Results for point defects in crystals that contain zinc: distance to the site's neighbours, maximum gap near the Fermi level and change in volume per atom

Calculations with PBEsol in VASP gave the distance to the site's neighbours, maximum gap near the Fermi level and change in volume per atom of 12 point defects in crystals that contain zinc, which are listed in the table.

\begin{tabular}{lrrrrr}
\hline
crystal & crystal structure & defect & mean distance to neighbours (Å) & max. gap near the Fermi level (eV) & change in volume (\%) \\
\hline
CdZnS2 & P3m1 & Ag-doped, cell of 36 atoms & 2.451 & 1.15 & -0.82 \\
ZnIn2Se4 & I-4 & Cd-doped, cell of 35 atoms & 2.631 & 0.92 & -0.61 \\
Zn4SeS3 & P-43m & Fe-doped, cell of 32 atoms & 2.319 & 0.69 & -0.25 \\
MgZn2O3 & Imm2 & 25\% Al, +1\% biaxial strain in the (100) plane & 1.810 & 1.49 & -0.09 \\
Mg5ZnO6 & Cmmm & Cu-doped, cell of 48 atoms & 2.130 & 2.02 & 0.08 \\
ZnCd3Se2S2 & Pm & 8.33\% In, +1.2\% biaxial strain in the (001) plane & 2.625 & 0.59 & 0.47 \\
Zn5CdS6 & P3m1 & As-doped, cell of 36 atoms & 2.431 & 1.44 & 0.59 \\
ZnCd2Se3 & P3m1 & Mg-doped, cell of 36 atoms & 2.609 & 0.65 & 0.82 \\
Zn4Te3Se & Amm2 & 6.25\% Ga & 2.693 & 0.50 & 1.13 \\
ZnS & R3m & 16.7\% As & 2.449 & 0.26 & 1.93 \\
Zn5HgSe6 & Pm & 8.33\% Cl & 2.631 & 0.38 & 2.05 \\
Mg2ZnO3 & Immm & H-doped, cell of 30 atoms & 2.210 & 3.21 & 2.26 \\
\hline
\end{tabular}

In general, the maximum gap near the Fermi level was smaller where the distance to the site's neighbours was larger. An exception appeared between Cd-doped ZnIn2Se4 and ZnS with 16.7% As. The distance to the site's neighbours was 2.631 Å for Cd-doped ZnIn2Se4 and 2.449 Å for ZnS with 16.7% As, but the maximum gap near the Fermi level was 0.92 eV and 0.26 eV, so the maximum gap near the Fermi level of Cd-doped ZnIn2Se4 was larger. The largest maximum gap near the Fermi level in the table belonged to H-doped Mg2ZnO3 (3.21 eV), the smallest to ZnS with 16.7% As (0.26 eV).